# Computed net spin moment per atom, density, mean nearest-neighbour distance and formation energy across crystals of space group P4/mmm that contain cobalt

All values below come from r2SCAN calculations in GPAW 26.7.0 and give the net spin moment per atom, density, mean nearest-neighbour distance and formation energy of 10 crystals of space group P4/mmm that contain cobalt.

| crystal | net moment per atom (μB) | density (g/cm³) | mean nearest-neighbour distance (Å) | formation energy (eV/atom) |
|---|---|---|---|---|
| Mn2CoNi | 2.26 | 7.8 | 2.49 | −0.246 |
| NbCo2Pt | 0.24 | 12.7 | 2.64 | −0.290 |
| NbCo2Ni | 0.22 | 9.4 | 2.55 | −0.120 |
| Al6CoPtIr4 | 0.04 | 12.3 | 2.57 | −0.935 |
| MnAlCo2 | 1.02 | 7.2 | 2.45 | −0.345 |
| Mn2CoPt | 2.27 | 11.2 | 2.55 | −0.417 |
| Al2CoRh | 0.09 | 7.2 | 2.50 | −0.839 |
| Mn2AlCo4Ge | 1.15 | 8.0 | 2.46 | −0.350 |
| Fe4Co5Ni | 2.13 | 8.4 | 2.44 | −0.160 |
| HfAlCo2 | 0.27 | 9.8 | 2.59 | −0.469 |

Averaged over the 3 crystals that contain platinum, the density is 12.1 g/cm³. The others average 8.3 g/cm³. As a rule, where the density is higher, the mean nearest-neighbour distance is larger too. Compare Fe4Co5Ni with Al2CoRh: the density of Fe4Co5Ni is higher at 8.4 g/cm³ (against 7.2 g/cm³), but its mean nearest-neighbour distance of 2.44 Å is smaller than the 2.50 Å of Al2CoRh.